# Calculated defect formation energy and density of states near the Fermi level for point defects in crystals that contain carbon

The defect formation energy and density of states near the Fermi level of 13 point defects in crystals that contain carbon are given in the table. All of them were obtained from calculations with r2SCAN in VASP 6.6.1.

| crystal | crystal structure | defect | defect formation energy (eV) | DOS within 0.4 eV of the Fermi level (states/eV per atom) |
|---|---|---|---|---|
| Si5C3 | P3m1 | Si-on-C antisite (site 2 of 3), cell of 32 atoms | 2.337 | 0.129 |
| HfTiC2 | R-3m | Ti-on-Hf antisite, cell of 28 atoms | 0.336 | 0.140 |
| Zr2CN | P4/mmm | Zr vacancy (next to 2 C and 4 N), cell of 31 atoms | 4.908 | 0.187 |
| LaC2 | I4/mmm | O interstitial, cell of 25 atoms | −3.016 | 0.257 |
| HfTa2NbC4 | C2/m | Nb-on-Ta antisite, cell of 32 atoms | 0.073 | 0.291 |
| TaNbC2 | P-6 | Ta vacancy (site 2 of 3), cell of 35 atoms | 6.596 | 0.297 |
| TiNbCN | C2/m | Ti vacancy, cell of 31 atoms | 4.255 | 0.298 |
| TaNbCN | R3m | N vacancy, cell of 27 atoms | 1.718 | 0.307 |
| TaNb2SiC4 | P3m1 | C interstitial, cell of 33 atoms | 1.900 | 0.338 |
| Ti3CN2 | I4/mmm | C vacancy, cell of 29 atoms | 1.429 | 0.384 |
| LaBC | I4mm | B vacancy, cell of 23 atoms | 0.945 | 0.399 |
| Ta2Nb4C3 | Cm | Nb vacancy (site 3 of 4), cell of 26 atoms | 5.037 | 0.433 |
| Zr2TaC | P6_3/mmc | Ta interstitial, cell of 33 atoms | 1.716 | 0.618 |

The density of states near the Fermi level ranges from 0.129 states/eV per atom for the Si-on-C antisite in Si5C3 up to 0.618 states/eV per atom for the Ta interstitial in Zr2TaC. Knowing the defect formation energy of a crystal here tells you little about its density of states near the Fermi level. A similar defect formation energy does not guarantee a similar density of states near the Fermi level. The N vacancy in TaNbCN and the Ta interstitial in Zr2TaC sit at 1.718 eV and 1.716 eV, yet their density of states near the Fermi level values are 0.307 states/eV per atom and 0.618 states/eV per atom.